## Crystals of space group Pm-3m compared by maximum zone-centre phonon frequency without LO shift, volume per atom and density of states near the Fermi level

The table lists the maximum zone-centre phonon frequency without LO shift, volume per atom and density of states near the Fermi level of 19 crystals of space group Pm-3m, calculated with PBE in Quantum ESPRESSO 7.5.

```
crystal	max. phonon at Γ, no LO shift (cm⁻¹)	volume per atom (Å³)	DOS within 0.2 eV of the Fermi level (states/eV per atom)
La3InSi	271.4	37.03	1.106
Ca3GeAs	303.8	33.25	0.937
Mg4N	390.1	17.22	0.376
Mg3ZnN	483.6	15.78	0.341
Ti3CdC	640.4	15.24	0.723
MgNi3Si	516.5	15.11	0.588
Ti3AlC	681.8	14.60	0.609
HgRu3C	437.2	13.79	1.279
ZrRu3C	507.8	13.67	0.310
ScRu3C	520.4	13.52	0.683
Ru3GaC	529.0	12.97	0.965
Fe3HgC	574.3	12.10	1.118
Mg3SnO4	366.2	12.03	0.066
HfTa3C4	648.0	11.49	0.286
Mn3ZnN	619.0	10.80	0.851
ZnNi3N	575.9	10.67	0.668
LiNi3C	599.1	10.59	0.882
LaB6	1249.3	10.23	0.140
YB6	1330.9	9.80	0.123
```

The highest maximum zone-centre phonon frequency without LO shift in the table belongs to YB6 (1330.9 cm⁻¹), the lowest to La3InSi (271.4 cm⁻¹). As the maximum zone-centre phonon frequency without LO shift rises, the volume per atom mostly drops, though not in every case. Despite a maximum zone-centre phonon frequency without LO shift of 640.4 cm⁻¹, higher than the 366.2 cm⁻¹ of Mg3SnO4, Ti3CdC has a volume per atom of 15.24 Å³, which is larger than the 12.03 Å³ of Mg3SnO4.